## Electron affinity, ionisation energy and mean nearest-neighbour distance of films that contain nitrogen

Below are 16 films that contain nitrogen. For each one the electron affinity, ionisation energy and mean nearest-neighbour distance were calculated with PBEsol, using VASP 6.6.1.

| crystal | crystal structure | film | electron affinity (eV) | ionisation energy (eV) | mean nearest-neighbour distance (Å) |
|---|---|---|---|---|---|
| Al2GaN3(100) | Cmc2_1 | 14.1 Å | 3.128 | 5.913 | 1.8688 |
| AlN(10-10) | wurtzite | 16.2 Å | 2.985 | 5.719 | 1.8574 |
| GaAlN2(11-20) | R3m | 7.8 Å | 3.765 | 5.665 | 1.8582 |
| Al2PN(010) | Cm | 10.4 Å | 3.277 | 5.647 | 1.9793 |
| CsCSN(100) | Pnma | 11.9 Å | 1.324 | 5.592 | 1.7804 |
| SiN2(110) | Pa-3 | 7.9 Å | 5.066 | 5.402 | 1.5829 |
| AlIn2N3(100) | Cmc2_1 | 10.2 Å | 4.404 | 5.282 | 1.9648 |
| GaInN2(010) | Pmc2_1 | 5.8 Å | 4.312 | 5.256 | 1.9531 |
| GaBN2(11-20) | P3m1 | 5.7 Å | 3.283 | 5.232 | 1.5544 |
| Ga2AsN(010) | Cm | 16.0 Å | 4.147 | 5.164 | 2.0603 |
| ScAl2InN4(11-20) | P3m1 | 6.6 Å | 3.366 | 4.885 | 1.8940 |
| GaInSbN(11-20) | R3m | 7.8 Å | 4.371 | 4.473 | 2.1385 |
| Sc2GaN3(010) | Immm | 8.9 Å | 3.228 | 4.081 | 2.1496 |
| ScAlN2(001) | I4_1/amd | 8.3 Å | 2.612 | 3.840 | 2.0464 |
| Sc3Al2N5(110) | I4/mmm | 6.5 Å | 2.716 | 3.655 | 2.0612 |
| Sc2AlN3(001) | I4/mmm | 6.5 Å | 2.383 | 3.021 | 2.0480 |

Sc2GaN3(010) has the largest mean nearest-neighbour distance in the table, 2.1496 Å. The smallest mean nearest-neighbour distance belongs to GaBN2(11-20), with 1.5544 Å. Crystals with a larger mean nearest-neighbour distance mostly have a lower ionisation energy. The trend fails for Al2GaN3(100) and GaBN2(11-20). Their mean nearest-neighbour distance values are 1.8688 Å and 1.5544 Å. Their ionisation energy values are 5.913 eV and 5.232 eV. The ionisation energy of Al2GaN3(100) is higher, although its mean nearest-neighbour distance is larger. The mean nearest-neighbour distance of Ga2AsN(010) is 2.0603 Å, close to the 2.0612 Å of Sc3Al2N5(110). The ionisation energy, however, is 5.164 eV for Ga2AsN(010) and 3.655 eV for Sc3Al2N5(110).